Density of states near the Fermi level, volume per atom and density of crystals of four elements

Listed: density of states near the Fermi level, volume per atom and density of 8 crystals of four elements, computed with r2SCAN in VASP 6.6.1.

| crystal | structure | DOS within 0.2 eV of the Fermi level (states/eV per atom) | volume per atom (Å³) | density (g/cm³) |
|---|---|---|---|---|
| Al2CuIrRu2 | P4/mmm | 0.95 | 13.13 | 10.8 |
| CaHgBiF | P4/nmm | 0.13 | 23.20 | 8.4 |
| AlIn3Sb3P | P3m1 | 0.03 | 31.29 | 5.1 |
| Ta2NbSi2C5 | Imm2 | 0.19 | 10.21 | 9.3 |
| HfNbMo2N4 | P4/mmm | 0.58 | 10.65 | 10.1 |
| ZrTiW2N4 | I-4m2 | 0.53 | 10.47 | 11.2 |
| MgZn3P2S | P4/mmm | 0.32 | 18.60 | 4.0 |
| SrAg2BiP | I4mm | 0.46 | 24.27 | 7.4 |

At 0.95 states/eV per atom, the density of states near the Fermi level of Al2CuIrRu2 is the highest in the table. The lowest is that of AlIn3Sb3P, at 0.03 states/eV per atom. A higher density mostly goes with a higher density of states near the Fermi level here. Against this trend, the density of states near the Fermi level of CaHgBiF (0.13 states/eV per atom) is lower than that of MgZn3P2S (0.32 states/eV per atom), even though the density of CaHgBiF (8.4 g/cm³) is higher than that of MgZn3P2S (4.0 g/cm³). Another exception is given by Ta2NbSi2C5 and SrAg2BiP. The density of Ta2NbSi2C5 is higher, at 9.3 g/cm³ against 7.4 g/cm³, but its density of states near the Fermi level of 0.19 states/eV per atom is lower than that of SrAg2BiP, which is 0.46 states/eV per atom.